Calculated defect formation energy and maximum shift of a host atom of point defects in crystals that contain rubidium

Below are the defect formation energy and maximum shift of a host atom of 14 point defects in crystals that contain rubidium. All values come from MACE-MPA-0 calculations run in MACE 0.3.16.

| crystal | crystal structure | defect | defect formation energy (eV) | max. shift of a host atom (Å) |
|---|---|---|---|---|
| Rb3NaMg4F12 | Im-3m | H interstitial, cell of 41 atoms | 2.761 | 0.82 |
| CsRbGa2S4 | C2 | Rb-on-Cs antisite, cell of 32 atoms | 0.156 | 0.11 |
| RbLuSe2 | R-3m | Se vacancy, cell of 27 atoms | 3.978 | 0.20 |
| CsRbH2 | P4/mmm | Cs interstitial, cell of 33 atoms | 2.938 | 1.08 |
| RbLaRu2O6 | P4/mmm | O vacancy (site 1 of 3), cell of 29 atoms | 2.674 | 0.24 |
| RbLuS2 | R-3m | S interstitial, cell of 29 atoms | 1.329 | 1.04 |
| RbYS2 | R-3m | S vacancy, cell of 27 atoms | 4.113 | 0.21 |
| Cs2Rb2BrCl3 | Pmm2 | Cl vacancy (next to 2 Br, 4 Cl, 4 Cs and 4 Rb), +0.8% biaxial strain in the (100) plane, cell of 31 atoms | 3.389 | 0.22 |
| Cs3RbCl4 | Cmmm | Rb-on-Cs antisite (site 2 of 2), cell of 32 atoms | 0.079 | 0.05 |
| Cs2RbI3 | I4/mmm | Cs-on-Rb antisite, cell of 30 atoms | -0.120 | 0.10 |
| Rb | bcc | Rb vacancy, cell of 31 atoms | 0.178 | 0.09 |
| CsRbGeF6 | F-43m | O interstitial, cell of 37 atoms | 1.972 | 1.04 |
| RbKSn2O3 | R-3m | O vacancy, +1% biaxial strain in the (0001) plane, cell of 27 atoms | 3.911 | 0.19 |
| Rb2Sn2O3 | R-3m | O vacancy, cell of 27 atoms | 3.966 | 0.07 |

Here the defect formation energy shows no consistent relation to the maximum shift of a host atom. The maximum shift of a host atom is largest for the Cs interstitial in CsRbH2 (1.08 Å) and smallest for the Rb-on-Cs antisite in Cs3RbCl4 (0.05 Å). The energies listed are for neutral defects. The pure elements serve as the source and sink of exchanged atoms.